The table lists the minimum direct gaps of 8 crystals of space group P2/m, calculated with HSE06 in PySCF. The geometries used here came from an earlier relaxation with PBE+D3(BJ). Unlike the other columns, the mean atomic mass was fixed by the formula alone.

\begin{tabular}{lrr}
\hline
crystal & mean atomic mass (u) & minimum direct gap (eV) \\
\hline
CuBiI2Br2 & 114.36 & 0.75 \\
TiPtS4 & 61.86 & 0.98 \\
HfPtSe4 & 114.91 & 1.24 \\
HfSnS4 & 70.91 & 1.36 \\
HfSeS & 96.51 & 1.46 \\
ZrPtS4 & 69.09 & 1.67 \\
PtSnS4 & 73.67 & 1.69 \\
HfPtS4 & 83.64 & 1.86 \\
\hline
\end{tabular}

The values showed no evident connection between mean atomic mass and minimum direct gap.